For 14 films with (010) faces, the surface energy and mean nearest-neighbour distance were obtained from MEAM calculations in LAMMPS 22 Jul 2025 and are collected in the following table.

| crystal | crystal structure | film | surface energy (J/m²) | mean nearest-neighbour distance (Å) |
|---|---|---|---|---|
| TiAl2(010) | Cmmm | 12.2 Å | 1.93 | 2.8396 |
| MgAl5(010) | C2/m | 7.3 Å | 0.79 | 2.7780 |
| VPt2(010) | Immm | 9.5 Å | 2.70 | 2.6789 |
| Al6Co(010) | Immm | 9.4 Å | 1.04 | 2.6416 |
| Ni2Pd(010) | Immm | 7.0 Å | 1.82 | 2.5283 |
| Ni3Pd(010) | P2_1/m | 5.4 Å | 1.85 | 2.4952 |
| Fe3Co2Ni(010) | Cmmm | 17.5 Å | 2.27 | 2.4554 |
| Cu4Pd(010) | I4/m | 3.7 Å | 1.42 | 2.4454 |
| Fe5Co(010) | Cmmm | 6.0 Å | 2.31 | 2.4394 |
| Fe3Co(010) | Cmmm | 7.9 Å | 2.29 | 2.4298 |
| Fe2Co(010) | Fmmm | 9.9 Å | 2.27 | 2.4292 |
| Al3CoNi2(010) | P2_1/m | 4.0 Å | 1.38 | 2.4011 |
| FeCo(010) | Cmme | 4.0 Å | 2.22 | 2.3735 |
| TiAl2N3(010) | Pmmn | 8.2 Å | 1.68 | 2.0701 |

The largest mean nearest-neighbour distance in the table is found for TiAl2(010) (2.8396 Å), and the smallest for TiAl2N3(010) (2.0701 Å). For the crystals in the table, the mean nearest-neighbour distance gives no clear indication of the surface energy. Nearly the same mean nearest-neighbour distance is calculated for Fe2Co(010) (2.4292 Å) and Al3CoNi2(010) (2.4011 Å), while the values of the surface energy, 2.27 J/m² and 1.38 J/m², are clearly different.